# Mean nearest-neighbour distance, minimum optical phonon frequency and minimum direct gap in crystals of space group Amm2, calculated values

Below are 9 crystals of space group Amm2. For each, the table gives mean nearest-neighbour distance, minimum optical phonon frequency and minimum direct gap as calculated with PBEsol in VASP 6.6.1.

```
crystal    mean nearest-neighbour distance (Å)  min. optical phonon at Γ (cm⁻¹)  minimum direct gap (eV)
GeSnO3                                  1.9666                           −219.5                    2.535
Ca2HfSnO6                               2.0933                           −165.0                    3.251
HfTiSn2O6                               1.9693                            −99.6                    1.922
NaLiB2F8                                1.5334                            −91.7                    8.356
KLaZr2O6                                2.1801                            −31.7                    3.464
NbGaPb2O6                               2.0377                             40.3                    2.035
NbAlPb2O6                               2.0440                             41.3                    1.332
NbInPb2O6                               2.0330                             46.7                    2.849
NaNbO3                                  2.0159                             54.1                    2.910
```

In this table, mean nearest-neighbour distance and minimum optical phonon frequency show no clear relation. Compare GeSnO3 with HfTiSn2O6. Mean nearest-neighbour distance: 1.9666 Å and 1.9693 Å, nearly the same. Minimum optical phonon frequency: −219.5 cm⁻¹ and −99.6 cm⁻¹, clearly different. Mean minimum optical phonon frequency: −161.4 cm⁻¹ for the 3 crystals that contain tin, 9.8 cm⁻¹ for the rest. For minimum optical phonon frequency, the top value is 54.1 cm⁻¹, for NaNbO3. The bottom value is −219.5 cm⁻¹, for GeSnO3. Imaginary phonon frequencies are listed here as negative numbers. Any such entry shows that the structure is unstable in this form.